Table of crystals that contain caesium with band gap and mean nearest-neighbour distance

Here we collect band gap and mean nearest-neighbour distance of 9 crystals that contain caesium, each value calculated with PBEsol using VASP.

```
crystal      structure  band gap (eV)  mean nearest-neighbour distance (Å)
Cs2HfPCl         P-6m2           0.00                               3.0305
Cs3AuGe4          Pmmn           0.87                               2.9449
Cs2GaTlCl6      P4/mmm           0.00                               2.7865
CsPtGe3           I4mm           0.00                               2.7464
Cs2TiBr2Cl4       Imm2           1.58                               2.6670
CsLuCl4       P4_2/nmc           4.90                               2.6104
CsNbS3            Amm2           0.98                               2.5109
CsCuCl3         C222_1           0.35                               2.4858
CsCu4S3         P4/mmm           0.00                               2.4499
```

For this set, knowing the band gap tells us little about the mean nearest-neighbour distance.